Calculations with r2SCAN in the unnamed plane-wave code yielded the c-axis Drude plasma energy and transverse speed of sound of 7 crystals of space group P4/mmm, which are listed below.

| crystal | c-axis Drude plasma energy (eV) | transverse speed of sound (km/s) |
|---|---|---|
| Nb3W | 8.050 | 1.7 |
| TiAlW2 | 6.769 | 2.8 |
| PtWMo2 | 7.866 | 2.8 |
| Ti2TaRu3 | 3.523 | 3.2 |
| AlCo2W | 4.500 | 3.7 |
| HfTiCN | 6.062 | 4.6 |
| ZrTiC2 | 3.425 | 5.5 |

The c-axis Drude plasma energy ranges from 3.425 eV for ZrTiC2 to 8.050 eV for Nb3W. The data indicate an inverse tendency: where the c-axis Drude plasma energy is higher, the transverse speed of sound is mostly lower. An exception is HfTiCN: its c-axis Drude plasma energy (6.062 eV) is higher than that of Ti2TaRu3 (3.523 eV), yet its transverse speed of sound (4.6 km/s) is higher than that of Ti2TaRu3 (3.2 km/s). Averaged over the 4 crystals that contain tungsten, the c-axis Drude plasma energy is 6.796 eV, and over the others 4.337 eV.